**Mean nearest-neighbour distance and surface energy for a set of films with (110) faces**

Below are the mean nearest-neighbour distance and surface energy of 9 films with (110) faces. All values were calculated with MACE-MPA-0+D3(BJ), using MACE.

| crystal | crystal structure | film | mean nearest-neighbour distance (Å) | surface energy (J/m²) |
|---|---|---|---|---|
| SnO2(110) | rutile | 10.1 Å | 2.04 | 1.444 |
| ZnO(110) | zinc blende | 8.1 Å | 1.95 | 1.265 |
| Y2Si2O7(110) | C2/m | 10.8 Å | 1.74 | 1.242 |
| LaSO(110) | Cmce | 8.0 Å | 2.20 | 1.208 |
| In2Si2O7(110) | C2/m | 5.2 Å | 1.73 | 1.103 |
| InP(110) | zinc blende | 8.4 Å | 2.52 | 0.760 |
| NaAgO(110) | I4/mmm | 6.6 Å | 2.16 | 0.547 |
| CsLi2Cl3(110) | Cmcm | 21.9 Å | 2.51 | 0.232 |
| CsTlICl(110) | P4mm | 17.1 Å | 3.19 | 0.165 |

Crystals with a larger mean nearest-neighbour distance mostly have a lower surface energy. An exception: SnO2(110), with a larger mean nearest-neighbour distance than In2Si2O7(110) (2.04 Å against 1.73 Å), has a surface energy of 1.444 J/m², which is higher than the 1.103 J/m² of In2Si2O7(110). Mean surface energy: 1.135 J/m² for the 6 crystals that contain oxygen, 0.386 J/m² for the rest. Compare LaSO(110) and NaAgO(110): mean nearest-neighbour distance 2.20 Å and 2.16 Å, surface energy 1.208 J/m² and 0.547 J/m². The first pair is close, the second is not.